# Films that contain nickel and their calculated mean nearest-neighbour distance and net spin moment per atom

Listed below are mean nearest-neighbour distance and net spin moment per atom for 11 films that contain nickel. None of the values is measured, since all come from PBEsol calculations in VASP 6.6.1.

| crystal | crystal structure | film | mean nearest-neighbour distance (Å) | net moment per atom (μB) |
|---|---|---|---|---|
| Fe4Ni(010) | Fmmm | 3.9 Å | 2.38 | 2.257 |
| Fe3Ni(010) | Cmmm | 7.8 Å | 2.40 | 2.102 |
| Fe3CoNi(001) | – | 13 Å, Co at the surface | 2.40 | 2.004 |
| MnFe2Ni3(001) | P2/m | 6.1 Å | 2.44 | 1.736 |
| FeNi(001) | C2/m | 12.8 Å | 2.39 | 1.667 |
| FeNi3Pd(100) | – | 7 Å, Pd at the surface | 2.42 | 0.999 |
| HfFe2Ni2W(100) | – | 8 Å, Fe at the surface | 2.50 | 0.596 |
| CoNiCu2(100) | I-4m2 | 5.3 Å | 2.44 | 0.571 |
| NiPd(001) | C2/m | 17.3 Å | 2.50 | 0.519 |
| Ni2Cu(0001) | – | 12 Å, Cu at the surface | 2.44 | 0.338 |
| CoNiRu2(110) | Pmmm | 8.4 Å | 2.48 | 0.335 |

Where the mean nearest-neighbour distance is larger, the net spin moment per atom is usually smaller. HfFe2Ni2W(100) runs against this tendency when compared with Ni2Cu(0001). Its mean nearest-neighbour distance is larger, with 2.50 Å as opposed to 2.44 Å. Its net spin moment per atom, however, is larger, with 0.596 μB as opposed to 0.338 μB. The tendency also fails for MnFe2Ni3(001) and FeNi3Pd(100). Of the two, MnFe2Ni3(001) has the larger mean nearest-neighbour distance, at 2.44 Å, while FeNi3Pd(100) has 2.42 Å. The net spin moment per atom of MnFe2Ni3(001), at 1.736 μB, is larger than that of FeNi3Pd(100), at 0.999 μB.